A comparison of point defects in crystals that contain carbon by maximum shift of a host atom and density of states near the Fermi level

The table below lists the maximum shift of a host atom and density of states near the Fermi level of 17 point defects in crystals that contain carbon, all of which I calculated with PBEsol in the unnamed code.

| crystal | crystal structure | defect | max. shift of a host atom (Å) | DOS within 0.4 eV of the Fermi level (states/eV per atom) |
|---|---|---|---|---|
| ZrHf2C3 | P-3m1 | C interstitial, cell of 25 atoms | 0.305 | 0.174 |
| Si4Sn3C3 | R3m | C vacancy (site 3 of 3), cell of 29 atoms | 1.222 | 0.200 |
| Hf2CO | R-3m | O interstitial, cell of 29 atoms | 0.421 | 0.228 |
| Zr5C3N2 | R-3m | N vacancy, cell of 39 atoms | 0.056 | 0.230 |
| TiC | R-3m | C vacancy, +3% biaxial strain in the (111) plane, cell of 31 atoms | 0.095 | 0.246 |
| TaSi4C5 | R3m | Si-on-C antisite (site 5 of 5), cell of 40 atoms | 0.702 | 0.250 |
| Zr2Ta5C7 | C2/m | Zr-on-Ta antisite (site 3 of 3), cell of 28 atoms | 0.050 | 0.287 |
| NbWSi2C4 | P3m1 | W vacancy, cell of 31 atoms | 0.137 | 0.296 |
| TiWC2 | P-6m2 | Ti vacancy, cell of 31 atoms | 0.063 | 0.327 |
| Nb2WCN2 | Amm2 | N vacancy (next to 2 Nb and 4 W), cell of 29 atoms | 0.040 | 0.334 |
| TiTaNb2C4 | P2/m | Nb-on-Ti antisite, cell of 32 atoms | 0.028 | 0.335 |
| HfTaCN | Cm | C vacancy (next to 1 Hf and 5 Ta), cell of 23 atoms | 0.103 | 0.337 |
| Zr2SnC | P6_3/mmc | C interstitial, cell of 33 atoms | 0.649 | 0.364 |
| Zr2SiC | Pmc2_1 | Si interstitial, cell of 33 atoms | 1.847 | 0.382 |
| WSiC2 | P6_3mc | W-on-Si antisite, cell of 32 atoms | 0.142 | 0.402 |
| W2C | Pbcn | W interstitial, cell of 25 atoms | 0.757 | 0.451 |
| Nb10Si6C | P-31m | Nb interstitial, cell of 35 atoms | 0.277 | 0.483 |

At the top of the range for density of states near the Fermi level is the Nb interstitial in Nb10Si6C with 0.483 states/eV per atom, and at the bottom is the C interstitial in ZrHf2C3 with 0.174 states/eV per atom. For these crystals, knowing the maximum shift of a host atom does not tell me much about the density of states near the Fermi level. For the 3 crystals that contain hafnium, I got a mean density of states near the Fermi level of 0.246 states/eV per atom, compared with 0.328 states/eV per atom for all other crystals in the table.